We calculated the mean nearest-neighbour distance and density of 9 crystals that contain sulfur at the LDA level with SIESTA 5.4.2. The values are listed in the table below. We note that the mean atomic mass follows from the composition and was not computed.

```
crystal       structure  mean nearest-neighbour distance (Å)  density (g/cm³)  mean atomic mass (u)
AlAuS2            I-42d                               2.3121             5.92                    72
Hg2SeS              R3m                               2.5490             8.02                   128
Al4TeSeS2          P3m1                               2.4364             3.26                    47
ZrSeS            P2_1/m                               2.5688             5.02                    67
GeSn2Te3SeS2       P3m1                               2.8011             6.23                    93
Ti2W2Te6SeS          Pm                               2.5930             7.84                   112
Mg2SnPb2S5          R3m                               2.7402             5.64                    74
TiCu4S4           I-42m                               2.2677             4.84                    48
Sc2GaInS6         P-6m2                               2.4729             3.65                    47
```

On the whole, the density tends to be higher where the mean atomic mass is higher. The trend does not hold for Mg2SnPb2S5 and AlAuS2. The mean atomic mass is higher for Mg2SnPb2S5 (74 u) than for AlAuS2 (72 u), but the density of Mg2SnPb2S5, 5.64 g/cm³, is lower than the 5.92 g/cm³ of AlAuS2. Mg2SnPb2S5 has heavier atoms than AlAuS2 but is nonetheless less dense. The explanation lies in the volume per atom, 21.8 Å³ against 20.2 Å³, as density is obtained by dividing the mean atomic mass by this volume.